Calculated mean nearest-neighbour distances for 11 crystals of space group Pmm2. Method optB88-vdW, program SIESTA. Note on mean atomic mass: derived from the formula only.

<table>
<tr><th>crystal</th><th>mean atomic mass (u)</th><th>mean nearest-neighbour distance (Å)</th></tr>
<tr><td>Ag2AuIr</td><td>151.2</td><td>2.8081</td></tr>
<tr><td>In2Cu3Ag3</td><td>93.0</td><td>2.6891</td></tr>
<tr><td>Sn4Se3S</td><td>93.0</td><td>2.7529</td></tr>
<tr><td>Ni3Cu3Sn2</td><td>75.5</td><td>2.5810</td></tr>
<tr><td>AlInSbP</td><td>73.6</td><td>2.5642</td></tr>
<tr><td>CoBiSO2</td><td>66.4</td><td>2.0708</td></tr>
<tr><td>Zn4Se3S</td><td>66.3</td><td>2.5224</td></tr>
<tr><td>ZrHfSn2O6</td><td>60.3</td><td>2.1233</td></tr>
<tr><td>AlInAsN</td><td>57.7</td><td>2.1791</td></tr>
<tr><td>Ni2SBr2O</td><td>54.2</td><td>2.2277</td></tr>
<tr><td>ZrNbSn2O6</td><td>51.8</td><td>2.0833</td></tr>
</table>

Crystals with a higher mean atomic mass mostly have a larger mean nearest-neighbour distance as well. Counterexample: mean atomic mass of CoBiSO2 is higher than that of Ni2SBr2O (66.4 u, 54.2 u), yet the mean nearest-neighbour distance of CoBiSO2 is smaller (2.0708 Å, 2.2277 Å). The mean atomic mass of CoBiSO2 (66.4 u) is close to that of Zn4Se3S (66.3 u), but their mean nearest-neighbour distance values are 2.0708 Å and 2.5224 Å. Range of mean nearest-neighbour distance: from 2.0708 Å for CoBiSO2 to 2.8081 Å for Ag2AuIr.